## Density and mean nearest-neighbour distance of crystals of space group P3m1

Calculated values of density and mean nearest-neighbour distance for 10 crystals of space group P3m1 follow. All runs used PBE in VASP 6.6.1.

| crystal | density (g/cm³) | mean nearest-neighbour distance (Å) |
|---|---|---|
| K3NaAu8 | 10.333 | 3.0293 |
| AlIn5Sb4As2 | 5.187 | 2.7357 |
| Al2GaSbN4 | 4.905 | 1.9548 |
| Hg5PbTe5Se | 7.092 | 2.8687 |
| Al6Sb4AsN | 3.975 | 2.4521 |
| Ga3InSb2As2 | 5.241 | 2.6004 |
| MgCd7O8 | 5.905 | 2.1812 |
| Al3PN4 | 3.191 | 1.8809 |
| Al5Ga3As8 | 4.146 | 2.4818 |
| RbNaGeF6 | 3.198 | 2.0037 |

- The density tends to be higher where the mean nearest-neighbour distance is larger.
- One exception: AlIn5Sb4As2 has a larger mean nearest-neighbour distance than MgCd7O8 (2.7357 Å against 2.1812 Å), while its density is lower (5.187 g/cm³ against 5.905 g/cm³).
- The 5 crystals that contain aluminium have a mean density of 4.281 g/cm³, the others one of 6.354 g/cm³.
- The highest density belongs to K3NaAu8, the lowest to Al3PN4.